### Calculated lattice parameter a and Debye temperature for crystals of space group P31m that contain carbon

Here are 6 crystals of space group P31m that contain carbon. The columns show lattice parameter a and Debye temperature. These are calculated values. The method is SevenNet-l3i5, and the program is SevenNet 0.13.0.

| crystal | a (Å) | elastic Debye temperature (K) |
|---|---|---|
| TaNb2Si9C12 | 5.4554 | 650.0 |
| Ta2NbSi9C12 | 5.4562 | 621.6 |
| Si5SnC6 | 5.4824 | 796.3 |
| ZrTa2Si9C12 | 5.4963 | 616.3 |
| Zr2TaSi9C12 | 5.5267 | 608.2 |
| Si6SnC5 | 5.6393 | 606.1 |

The Debye temperature tends to go against the lattice parameter a. Crystals whose lattice parameter a is larger mostly have a Debye temperature that is lower. Not every pair fits. Si5SnC6 has the larger lattice parameter a, 5.4824 Å compared with 5.4554 Å for TaNb2Si9C12. Its Debye temperature, 796.3 K, is higher than the 650.0 K of TaNb2Si9C12.